**How sheets that contain vanadium compare in density of states near the Fermi level and maximum atomic spin moment**

Each of the 12 sheets that contain vanadium in this table comes with its density of states near the Fermi level and maximum atomic spin moment, as calculated with PBE+D3(BJ) in GPAW.

```
crystal,form,DOS within 0.2 eV of the Fermi level (states/eV per atom),max. spin moment of an atom (μB)
VSe2,3 layers,0.65,0.4
VMn2SbTe5,2 layers,0.64,4.0
VAsBr,"parallel, As over Br",0.60,0.8
TiVTe4,2 layers,0.57,1.2
ZrVAs2Cl2,single layer,0.57,1.0
VRhGe2Te6,single layer,0.56,1.9
ZrHfVTe6,2 layers,0.55,1.4
V4Te2Se3S3,single layer,0.55,0.8
ZrVSe2S2,2 layers,0.48,1.1
Hf2VSe2S4,2 layers,0.48,1.1
HfVTe2Se2,2 layers,0.48,1.4
VBrClO,3 layers,0.36,1.1
```

No crystal in the table exceeds the density of states near the Fermi level of VSe2, at 0.65 states/eV per atom, and none falls below that of VBrClO, at 0.36 states/eV per atom. Sorting the crystals by maximum atomic spin moment does not bring any clear order to their densities of states near the Fermi level.